The mean nearest-neighbour distance and band gap of 13 crystals that contain scandium were computed in VASP at the vdW-DF-cx level and are listed here. The mean atomic mass column is derived from each formula rather than computed.

```
crystal	structure	mean nearest-neighbour distance (Å)	mean atomic mass (u)	band gap (eV)
ScBi	rock salt	2.9779	127.0	0.0
ScAuTe2	R-3m	2.6488	124.3	0.0
ScAuSe2	R-3m	2.4764	100.0	0.4
ScZn2Au	Heusler	2.7435	93.2	0.0
ScAuO2	R-3m	2.0600	68.5	1.8
ScSe	NiAs type	2.7238	62.0	0.0
ScCu3	I4/mmm	2.6669	58.9	0.0
Y2Sc2InN5	C2/m	2.2813	45.3	0.7
Sc2InN3	I4/mmm	2.2222	41.1	0.5
ScGaN2	P3m1	1.9877	35.7	2.1
Sc4AlInN6	Cmmm	2.1674	33.8	0.4
Sc2Al2InN5	C2/m	2.1054	32.9	1.8
Sc2AlN3	I4/mmm	2.0979	26.5	0.2
```

- Crystals with a larger band gap mostly have a smaller mean nearest-neighbour distance.
- Compare Y2Sc2InN5 with Sc2AlN3: the band gap is 0.7 eV against 0.2 eV, while the mean nearest-neighbour distance is 2.2813 Å against 2.0979 Å, so Y2Sc2InN5 has the larger mean nearest-neighbour distance despite the larger band gap.
- Of all entries, ScBi reaches the largest mean nearest-neighbour distance (2.9779 Å) and ScGaN2 the smallest (1.9877 Å).